## Volume per atom and density of crystals that contain zirconium

The following volume per atom and density values were obtained from Quantum ESPRESSO calculations with PBE. The set comprised 13 crystals that contain zirconium. Unlike the other columns, the mean atomic mass came directly from the composition.

| crystal | volume per atom (Å³) | mean atomic mass (u) | density (g/cm³) |
|---|---|---|---|
| Zr2Ag (I4/mmm) | 21.5 | 96.77 | 7.480 |
| YZr2Ti (P3m1) | 23.7 | 79.81 | 5.589 |
| Zr4Co7Ge6 (Im-3m) | 14.4 | 71.37 | 8.238 |
| Zr2TiAl (R-3m) | 19.9 | 64.32 | 5.364 |
| ZrHfCu2Si4 (P4mm) | 15.4 | 63.64 | 6.841 |
| ZrTiMo4N6 (P3m1) | 10.4 | 50.58 | 8.105 |
| BaSrZrTiO6 (Pmm2) | 13.9 | 46.00 | 5.485 |
| ZrNbO4 (Pc) | 11.5 | 41.35 | 5.970 |
| ScZrN2 (P4/mmm) | 11.8 | 41.05 | 5.792 |
| ZrTi3S8 (Cmmm) | 20.7 | 40.94 | 3.283 |
| Zr2Ti4NbN7 (R-3m) | 10.5 | 40.35 | 6.392 |
| MgZr2ZnO6 (R3) | 11.9 | 36.81 | 5.129 |
| ZrTiB4 (Immm) | 9.5 | 30.39 | 5.322 |

- Of all entries, YZr2Ti had the largest volume per atom (23.7 Å³) and ZrTiB4 the smallest (9.5 Å³).
- In most cases, the crystals with the larger volume per atom also showed the higher mean atomic mass.
- ZrTi3S8 and ZrTiMo4N6 went against this trend. ZrTi3S8 had the larger volume per atom of the two (20.7 Å³ against 10.4 Å³), yet its mean atomic mass was lower: 40.94 u against 50.58 u.
- The 3 crystals that contain nitrogen had a mean volume per atom of 10.9 Å³, the others one of 16.2 Å³.